## Results for crystals of three elements: densities of states near the Fermi level

We calculated densities of states near the Fermi level for 8 crystals of three elements with LDA (VWN) in FLEUR MaX-R8.1, and the results are collected in the table below. Structural relaxation was done separately and earlier, with LDA. Keep in mind that the mean atomic mass is taken from the formula rather than calculated.

```
crystal  structure  mean atomic mass (u)  DOS within 0.2 eV of the Fermi level (states/eV per atom)
Mg4P2Se     P4/mmm                 34.02                                                      0.425
Ni2SiGe     P2_1/m                 54.53                                                      0.280
ScHg3C       Pm-3m                131.75                                                      0.556
Zn3SiTe       Pmmm                 70.36                                                      0.286
Ta3CN2         R32                 97.15                                                      0.433
Nb3CN2         R32                 53.12                                                      0.424
V3CN2          R32                 32.14                                                      0.624
MnCdTe2      P-3m1                105.64                                                      0.687
```

For density of states near the Fermi level, the range runs from 0.280 states/eV per atom for Ni2SiGe up to 0.687 states/eV per atom for MnCdTe2. We could not find any clear link between mean atomic mass and density of states near the Fermi level in these results.